**Change in volume per atom and distance to the site's neighbours of gallium-doped crystals**

None of the values below were measured. The change in volume per atom and distance to the site's neighbours of these 10 gallium-doped crystals were calculated with PBE in VASP.

```
crystal	crystal structure	defect	change in volume (%)	mean distance to neighbours (Å)
Mg5Hg3	P6_3/mcm	Ga-doped, cell of 32 atoms	-0.6	3.0425
ZnAl2	P-3m1	Ga-doped, −3% biaxial strain in the (0001) plane, cell of 27 atoms	-0.2	2.8171
Al3Pd2	P-3m1	Ga-doped, cell of 30 atoms	0.2	2.5927
SiGe	zinc blende	Ga-doped, cell of 32 atoms	0.5	2.4545
NiSi	P2_13	Ga-doped, cell of 32 atoms	0.5	2.4955
SiGeO4	Cmmm	Ga-doped, +1.6% biaxial strain in the (001) plane, cell of 24 atoms	0.5	1.9654
Ti2CuS4	spinel	Ga-doped, cell of 28 atoms	1.1	2.3012
TaSi3C4	P3m1	Ga-doped, cell of 32 atoms	1.3	2.0330
Zn5SeS4	R3m	Ga-doped, cell of 30 atoms	1.7	2.5240
Ge2SiN4	P2_1/m	Ga-doped, cell of 28 atoms	2.4	1.9018
```

By and large, the larger the distance to the site's neighbours, the smaller the change in volume per atom. The tendency has exceptions, among them Ga-doped Zn5SeS4 and Ga-doped SiGeO4. Although the distance to the site's neighbours of Ga-doped Zn5SeS4 is larger, at 2.5240 Å against 1.9654 Å, its change in volume per atom is larger: 1.7 % against 0.5 %. Ga-doped Ge2SiN4 tops the list for change in volume per atom with 2.4 %, while Ga-doped Mg5Hg3 comes last with -0.6 %.